Volume per atom, band gap and formation energy of crystals of space group P-6m2

Table entries give the volume per atom, band gap and formation energy for 12 crystals of space group P-6m2. These values come from PBEsol+D3(BJ)-ATM calculations carried out in the unnamed plane-wave code. The mean atomic mass is not a calculated result. It follows directly from the chemical formula.

| crystal | volume per atom (Å³) | mean atomic mass (u) | band gap (eV) | formation energy (eV/atom) |
|---|---|---|---|---|
| AlGaIn2O6 | 11.10 | 42 | 1.90 | -2.107 |
| AlGaIn2S6 | 20.19 | 52 | 0.47 | -0.755 |
| NbMo3S8 | 16.78 | 53 | 0.00 | -1.114 |
| TiReS4 | 16.71 | 60 | 0.00 | -0.924 |
| TaMo3S8 | 16.84 | 60 | 0.00 | -1.115 |
| ReMo3S8 | 16.35 | 61 | 0.00 | -0.934 |
| GaInS2 | 22.62 | 62 | 1.06 | -0.640 |
| ReMoS4 | 16.17 | 68 | 0.00 | -0.777 |
| AlGaIn2Se6 | 23.63 | 80 | 0.00 | -0.440 |
| WMoSe2S2 | 17.67 | 84 | 0.65 | -0.860 |
| GaInSe2 | 25.37 | 86 | 0.51 | -0.459 |
| GaInTe2 | 30.63 | 110 | 0.00 | -0.224 |

The volume per atom ranges from 11.10 Å³ for AlGaIn2O6 to 30.63 Å³ for GaInTe2. Crystals with a higher formation energy tend to have a larger volume per atom as well. The tendency does not hold for ReMoS4 and TaMo3S8. Of the two, ReMoS4 has the higher formation energy, at -0.777 eV/atom compared with -1.115 eV/atom. Its volume per atom, however, is smaller: 16.17 Å³ compared with 16.84 Å³. The 6 crystals that contain indium have a mean volume per atom of 22.26 Å³. For the others, the mean is 16.75 Å³. The volume per atom increases at every step of the series GaInS2 22.62 Å³, GaInSe2 25.37 Å³, GaInTe2 30.63 Å³.